**Volume per atom, density of states near the Fermi level and Fermi velocity for a set of crystals of space group P4/mmm**

Below are 15 crystals of space group P4/mmm. Their volume per atom, density of states near the Fermi level and Fermi velocity come from PBE calculations run in VASP 6.6.1.

| crystal | volume per atom (Å³) | DOS within 0.2 eV of the Fermi level (states/eV per atom) | mean Fermi velocity (×10⁵ m/s) |
|---|---|---|---|
| ZrAl | 19.33 | 0.76 | 4.85 |
| Cd2CuAg | 17.95 | 0.28 | 11.88 |
| Al2Pt | 17.82 | 0.43 | 8.15 |
| HfGa2Ag | 17.59 | 0.33 | 7.05 |
| TaW | 17.35 | 0.73 | 6.55 |
| ZrNbRu2 | 16.70 | 0.90 | 3.23 |
| PtW | 15.59 | 0.79 | 4.41 |
| GaAgRe2 | 15.32 | 0.91 | 4.40 |
| CoMo3 | 14.69 | 1.13 | 3.48 |
| HfNiSi2 | 14.35 | 0.48 | 5.08 |
| TiIrSi2 | 13.88 | 0.52 | 4.36 |
| Mo2SiN | 13.05 | 0.95 | 3.30 |
| AlCu2Rh | 12.95 | 0.26 | 6.37 |
| Ti2PN | 12.70 | 0.58 | 5.12 |
| AlCu3 | 12.56 | 0.31 | 10.11 |

In this table the volume per atom and the Fermi velocity show no clear relation. No crystal here has a volume per atom above that of ZrAl, which is 19.33 Å³, and none has one below that of AlCu3, which is 12.56 Å³.